# Crystals of space group P3m1 that contain sulfur compared by formation energy, degree of spin polarisation near the Fermi level and lattice parameter a

Each row of the table is one of 13 crystals of space group P3m1 that contain sulfur, and the columns give the formation energy, degree of spin polarisation near the Fermi level and lattice parameter a. These values were obtained by calculation with rev-vdW-DF2 in VASP 6.6.1.

| crystal | formation energy (eV/atom) | degree of spin polarisation (%) | a (Å) |
|---|---|---|---|
| ZrNbVS6 | -1.2486 | 33 | 3.43 |
| ZrTiVS6 | -1.3452 | 60 | 3.44 |
| VCrSe2S2 | -0.7591 | 21 | 3.17 |
| MnWSe2S2 | -0.6160 | 77 | 3.20 |
| FeReSe2S2 | -0.2809 | 37 | 3.18 |
| VSnSe3S | -0.4920 | 71 | 3.63 |
| CrSbS3 | -0.3645 | 92 | 3.78 |
| NbVSe2S2 | -0.9356 | 1 | 3.34 |
| ReSnS4 | -0.3334 | 71 | 3.53 |
| VWSeS3 | -0.8959 | 41 | 3.20 |
| VSnSe2S2 | -0.5544 | 78 | 3.58 |
| TiReSe2S2 | -0.7154 | 44 | 3.38 |
| VPt2Se3S3 | -0.5104 | 72 | 3.57 |

As a rough rule, crystals with a larger lattice parameter a also tend to have a higher degree of spin polarisation near the Fermi level. Not every pair follows this rule. ZrTiVS6 has a larger lattice parameter a than MnWSe2S2 (3.44 Å against 3.20 Å), yet its degree of spin polarisation near the Fermi level is lower: 60 % against 77 %.

Even with nearly equal lattice parameter a, at 3.20 Å for MnWSe2S2 and 3.18 Å for FeReSe2S2, the two crystals differ clearly in degree of spin polarisation near the Fermi level, which is 77 % and 37 %. Start by finding the ends of the range. CrSbS3 has the highest degree of spin polarisation near the Fermi level in the table, 92 %, and NbVSe2S2 has the lowest degree of spin polarisation near the Fermi level, 1 %.